The table lists the distance to the site's neighbours, substitution energy and gap between filled and empty levels of 16 point defects in crystals that contain oxygen. All values come from calculations with r2SCAN in the unnamed plane-wave code.

```
crystal   crystal structure                      defect  mean distance to neighbours (Å)  substitution energy (eV)  gap between filled and empty levels (eV)
BaO               NiAs type  Rb-doped, cell of 36 atoms                             2.92                     3.881                                     0.000
KNbO3                  P4mm  Rb-doped, cell of 40 atoms                             2.87                     0.418                                     1.996
Y2TaNbO8                 C2  Br-doped, cell of 24 atoms                             2.56                     5.666                                     0.900
BaZnSO                 Cmcm  La-doped, cell of 32 atoms                             2.55                     0.768                                     0.000
CaSc2O4                Cmcm  Cd-doped, cell of 42 atoms                             2.39                     4.314                                     3.395
ZrO2                 P2_1/c  Ge-doped, cell of 24 atoms                             2.35                     9.917                                     1.050
BaY2O4               spinel  Ca-doped, cell of 56 atoms                             2.32                    −0.453                                     3.960
ZnWO4                  P2/c   P-doped, cell of 24 atoms                             2.25                     6.153                                     1.241
In2Ge2O7              Fd-3m   S-doped, cell of 44 atoms                             2.24                     4.046                                     1.306
ZrHf3O8               P-42m   Y-doped, cell of 48 atoms                             2.24                     2.591                                     0.000
SrTiO3     cubic perovskite  Ga-doped, cell of 40 atoms                             1.98                     6.077                                     0.000
MgZn5O6                  Cm  Cu-doped, cell of 36 atoms                             1.98                     2.602                                     0.501
SiO2               P4_2/mnm  Pt-doped, cell of 48 atoms                             1.94                     7.862                                     3.483
CaMoO4               I4_1/a  Ta-doped, cell of 48 atoms                             1.86                     0.003                                     0.000
ScVO4              I4_1/amd  Ta-doped, cell of 36 atoms                             1.83                    −0.591                                     3.140
Ba3Nb2O8               R-3m  Ge-doped, cell of 26 atoms                             1.76                     6.125                                     0.000
```

Knowing the gap between filled and empty levels of a crystal here says little about its distance to the site's neighbours. No crystal here exceeds Rb-doped BaO in distance to the site's neighbours (2.92 Å), and none falls below Ge-doped Ba3Nb2O8 (1.76 Å). The defect energies apply to neutral defects, with atoms exchanged with the pure elements.